# Computed transverse speed of sound and maximum zone-centre phonon frequency without LO shift of crystals that contain oxygen

Each row of the table is one of 11 crystals that contain oxygen, and the columns give the transverse speed of sound and maximum zone-centre phonon frequency without LO shift. All values come from calculations with MACE-MPA-0, run in MACE.

```
crystal             transverse speed of sound (km/s)  max. phonon at Γ, no LO shift (cm⁻¹)
TaSbO4 (Cmmm)                                    2.7                                672.94
ReW2O9 (P-3m1)                                   4.0                                989.14
YAs3O8 (Cm)                                      3.7                                714.88
BaSrIrO4 (I4mm)                                  2.5                                555.11
Al2TeO6 (P4_2/mnm)                               4.8                                748.48
Y2Si3O9 (P6_3/mcm)                               3.4                               1036.21
NaSrTa2O6 (Cmmm)                                 3.4                                684.85
ZrHf2NbO8 (P2)                                   2.4                                637.43
YInCu2O4 (C2/m)                                  2.4                                622.77
ZnAg2O2 (P2_1/c)                                 1.3                                544.46
NbOsO4 (Cmmm)                                    2.2                                598.57
```

In most cases, a crystal whose maximum zone-centre phonon frequency without LO shift is higher also has a transverse speed of sound that is higher, although there are exceptions. Compare Y2Si3O9 with Al2TeO6. Although Y2Si3O9 has the higher maximum zone-centre phonon frequency without LO shift (1036.21 cm⁻¹, against 748.48 cm⁻¹ for Al2TeO6), its transverse speed of sound of 3.4 km/s is lower than the 4.8 km/s of Al2TeO6. Al2TeO6 has the highest transverse speed of sound in this set, 4.8 km/s, while ZnAg2O2 has the lowest, 1.3 km/s. These results do not tell whether every crystal listed can actually be made. Some are known only from calculations.